This table holds mean nearest-neighbour distance and density for 11 crystals that contain aluminium. The values come from PBE+D4 calculations run in VASP. The mean atomic mass needs no calculation, since the formula already fixes it.

| crystal | mean atomic mass (u) | mean nearest-neighbour distance (Å) | density (g/cm³) |
|---|---|---|---|
| Al2SeS (P6_3mc) | 41.25 | 2.381 | 2.99 |
| AlGa2Sb3 (P3m1) | 88.62 | 2.650 | 5.12 |
| Al2SeS (P-3m1) | 41.25 | 2.381 | 2.99 |
| LaAlO3 (cubic perovskite) | 42.78 | 2.049 | 6.56 |
| AlGa2N3 (P3m1) | 34.74 | 1.916 | 5.21 |
| AlIn2P3 (P3m1) | 58.26 | 2.448 | 4.09 |
| AlGa2P3 (P3m1) | 43.23 | 2.354 | 3.57 |
| AlSb (NiAs type) | 74.37 | 2.843 | 5.38 |
| AlGa2As3 (P3m1) | 65.20 | 2.452 | 4.76 |
| LaAl2BiO6 (R32) | 49.78 | 2.012 | 7.62 |
| MgAlInO4 (R3m) | 32.87 | 1.947 | 4.84 |

For the mean nearest-neighbour distance, the two ends of the table are AlGa2N3 at 1.916 Å and AlSb at 2.843 Å. There is a tendency for the mean atomic mass to be higher in crystals whose mean nearest-neighbour distance is larger. Compare Al2SeS (P6_3mc) with LaAl2BiO6. With 2.381 Å, Al2SeS (P6_3mc) has a larger mean nearest-neighbour distance than LaAl2BiO6 (2.012 Å), and still its mean atomic mass of 41.25 u is lower than that of LaAl2BiO6, which is 49.78 u.